The table below lists the band gap and mean nearest-neighbour distance of 8 films that contain oxygen, as calculated with r2SCAN in the unnamed plane-wave code.

<table>
<tr><th>crystal</th><th>crystal structure</th><th>film</th><th>band gap (eV)</th><th>mean nearest-neighbour distance (Å)</th></tr>
<tr><td>In2O3(0001)</td><td>R-3c</td><td>12.3 Å</td><td>1.84</td><td>2.086</td></tr>
<tr><td>ScHfTaO6(100)</td><td>P4_2nm</td><td>7.2 Å</td><td>3.86</td><td>1.951</td></tr>
<tr><td>IrO2(110)</td><td>Pa-3</td><td>5.2 Å</td><td>0.00</td><td>1.921</td></tr>
<tr><td>Mg3Zn2CdO6(10-10)</td><td>P31m</td><td>5.0 Å</td><td>2.55</td><td>1.915</td></tr>
<tr><td>ScIn2Cu3O6(010)</td><td>C2/m</td><td>4.9 Å</td><td>0.91</td><td>1.874</td></tr>
<tr><td>MgVO3(010)</td><td>Cmcm</td><td>15.2 Å</td><td>1.46</td><td>1.818</td></tr>
<tr><td>CaO2(010)</td><td>C2/c</td><td>7.1 Å</td><td>3.14</td><td>1.750</td></tr>
<tr><td>SiO2(001)</td><td>rutile</td><td>6.7 Å</td><td>3.25</td><td>1.698</td></tr>
</table>

The band gap and the mean nearest-neighbour distance of these crystals do not appear to be related in any clear way. No crystal in the table exceeds In2O3(0001) in mean nearest-neighbour distance, which reaches 2.086 Å there, and none falls below SiO2(001), at 1.698 Å.